### Crystals of space group Imma: maximum atomic spin moment and band gap on the k-point mesh

For 9 crystals of space group Imma, the maximum atomic spin moment and band gap on the k-point mesh were calculated with r2SCAN in VASP 6.6.1 and collected in the table below. Before these calculations, all structures were relaxed with PBE+U. Zero stands for any gap under 0.1 eV. The mean atomic mass was worked out from the formula and was not part of the computed results.

\begin{tabular}{lrrr}
\hline
crystal & max. spin moment of an atom (μB) & gap on the k-point mesh (eV) & mean atomic mass (u) \\
\hline
ZnCrAlO4 & 2.87 & 2.85 & 29.76 \\
KInCoF6 & 2.77 & 1.65 & 36.32 \\
RbAlFeF6 & 3.71 & 1.38 & 31.36 \\
LiCoPbO4 & 0.00 & 1.26 & 48.15 \\
RbMnHgF6 & 3.74 & 1.15 & 50.55 \\
LiMnFeO4 & 4.11 & 0.74 & 25.96 \\
Ta2Fe2O6F & 3.66 & 0.00 & 53.51 \\
CrNiCu2F7 & 2.92 & 0.00 & 33.71 \\
TiVCoO4 & 2.53 & 0.00 & 31.68 \\
\hline
\end{tabular}

Of all entries, LiMnFeO4 had the largest maximum atomic spin moment, at 4.11 μB, and LiCoPbO4 the smallest, at 0.00 μB. The maximum atomic spin moment and the mean atomic mass showed no clear relation in this table. With almost equal maximum atomic spin moments, 3.71 μB for RbAlFeF6 and 3.66 μB for Ta2Fe2O6F, the two crystals still differed clearly in mean atomic mass: 31.36 u against 53.51 u. Of the crystals in the table, 3 contain cobalt. Their mean maximum atomic spin moment was 1.77 μB, against 3.50 μB for the others.